## Lattice parameter c and maximum zone-centre phonon frequency without LO shift for a set of crystals of space group P4/nmm that contain phosphorus

Below are 9 crystals of space group P4/nmm that contain phosphorus with their lattice parameter c and maximum zone-centre phonon frequency without LO shift. The values come from calculations with SevenNet-0, run in SevenNet.

```
crystal,c (Å),"max. phonon at Γ, no LO shift (cm⁻¹)"
YAlPt2P,9.320,310
ZrPdP2,9.363,279
ZrCoP2,8.883,373
LaCrPO,8.821,414
ZrPtP2,9.088,270
Sb2POF,12.206,421
BaCdPF,9.662,281
La2PN,8.951,463
ZrIrP2,8.664,361
```

There is no clear link between the maximum zone-centre phonon frequency without LO shift and the lattice parameter c here.

The results say nothing about whether each crystal can be made. Some of them exist only on paper.